For this exercise we computed the distance to the site's neighbours, density of states near the Fermi level and change in volume per atom of 19 point defects in crystals that contain mercury with r2SCAN, using VASP, and collected the results in the following table.

| crystal | crystal structure | defect | mean distance to neighbours (Å) | DOS within 0.4 eV of the Fermi level (states/eV per atom) | change in volume (%) |
|---|---|---|---|---|---|
| ZrHg3 | Cu3Au type | Sn-doped, cell of 32 atoms | 3.214 | 0.616 | 1.643 |
| Hg4Pt | Im-3m | 5% Mg | 2.643 | 0.181 | -0.561 |
| LiHg | CsCl type | Ag-doped, cell of 32 atoms | 2.826 | 0.295 | -1.115 |
| HgPt2Se3 | P-3m1 | In-doped, cell of 36 atoms | 2.683 | 0.185 | 1.858 |
| CaHg | CsCl type | Ag-doped, cell of 32 atoms | 3.247 | 0.564 | -0.373 |
| Ag3Hg | Cu3Au type | Ga-doped, cell of 32 atoms | 2.902 | 0.264 | -0.767 |
| LaZnHg2 | Heusler | Sn-doped, cell of 32 atoms | 3.248 | 0.423 | 1.186 |
| TaHg3 | Cu3Au type | 4.17% Pb | 3.083 | 0.324 | 0.735 |
| NaHg | Cmcm | 25% Cd | 3.369 | 0.380 | -3.878 |
| Hg2Pt | P4/mmm | Ag-doped, cell of 24 atoms | 2.859 | 0.306 | 0.790 |
| Hg2TeS | R3m | Bi-doped, cell of 28 atoms | 2.802 | 0.166 | 0.283 |
| Ba2CuHgO4 | P4/mmm | Ag-doped, cell of 32 atoms | 2.093 | 0.093 | 2.612 |
| CaHgGeSb2 | P-6m2 | Sc-doped, cell of 30 atoms | 3.487 | 0.431 | -1.950 |
| Mg2ZnHgO4 | Pmmm | 25% Sb, +1% biaxial strain in the (100) plane | 2.397 | 0.106 | 6.003 |
| KHg2 | Imma | La-doped, cell of 24 atoms | 3.763 | 0.559 | -3.882 |
| Cr2HgS4 | spinel | In-doped, cell of 28 atoms | 2.480 | 0.223 | 0.514 |
| Ac4LiHgGe2 | R-3m | 25% Ba | 3.445 | 0.723 | 1.769 |
| HgPt3 | Cu3Au type | Au-doped, cell of 32 atoms | 2.833 | 0.851 | -0.512 |
| HgPd | P4/mmm | 5% Au | 2.954 | 0.292 | 0.682 |

There is a general tendency in the table for the density of states near the Fermi level to increase as the distance to the site's neighbours increases. Not every pair follows the trend. Compare NaHg with 25% Cd and Au-doped HgPt3: the distance to the site's neighbours is 3.369 Å for NaHg with 25% Cd and 2.833 Å for Au-doped HgPt3, while the density of states near the Fermi level is 0.380 states/eV per atom and 0.851 states/eV per atom, so here the density of states near the Fermi level is lower for the crystal whose distance to the site's neighbours is larger.